**Calculated minimum direct gap, effective hole mass and mean nearest-neighbour distance of crystals that contain bismuth**

In the table that follows, 13 crystals that contain bismuth are listed together with their minimum direct gap, effective hole mass and mean nearest-neighbour distance, as calculated with rev-vdW-DF2 in CP2K.

| crystal | minimum direct gap (eV) | hole mass (mₑ) | mean nearest-neighbour distance (Å) |
|---|---|---|---|
| PbBi2Se4 (R-3m) | 0.306 | 0.17 | 2.990 |
| BaLiBi (P-6m2) | 0.348 | 0.08 | 3.143 |
| GeBiSbTe4 (R3m) | 0.408 | 0.08 | 3.063 |
| TaPb2BiO6 (C2/m) | 2.281 | 0.51 | 2.142 |
| CsRbTlBiCl6 (F-43m) | 1.872 | 0.19 | 3.017 |
| Pb2Bi2Se5 (P-3m1) | 0.330 | 0.16 | 3.019 |
| GeBi3SbS7 (P3m1) | 0.485 | 0.32 | 2.764 |
| Ca2Bi2Se5 (P-3m1) | 0.750 | 0.32 | 2.934 |
| GeBi3SbTe7 (P3m1) | 0.363 | 0.09 | 3.091 |
| Ba2Bi2Se5 (P-3m1) | 0.452 | 0.51 | 3.110 |
| GeBi2Te4 (R3m) | 0.378 | 0.29 | 3.072 |
| Bi2TeS2 (R-3m) | 0.916 | 0.45 | 2.899 |
| GeBi2Sb2Te7 (P3m1) | 0.301 | 0.07 | 3.089 |

As a rule, though not without exceptions, the crystals with the larger effective hole masses are also those with the larger minimum direct gaps. An exception is provided by Ba2Bi2Se5 and CsRbTlBiCl6. The effective hole mass is larger for Ba2Bi2Se5, at 0.51 mₑ compared with 0.19 mₑ, yet the minimum direct gap of Ba2Bi2Se5 is smaller, at 0.452 eV compared with 1.872 eV. A mean effective hole mass of 0.14 mₑ is obtained for the 4 crystals that contain antimony, as compared with 0.30 mₑ for the others.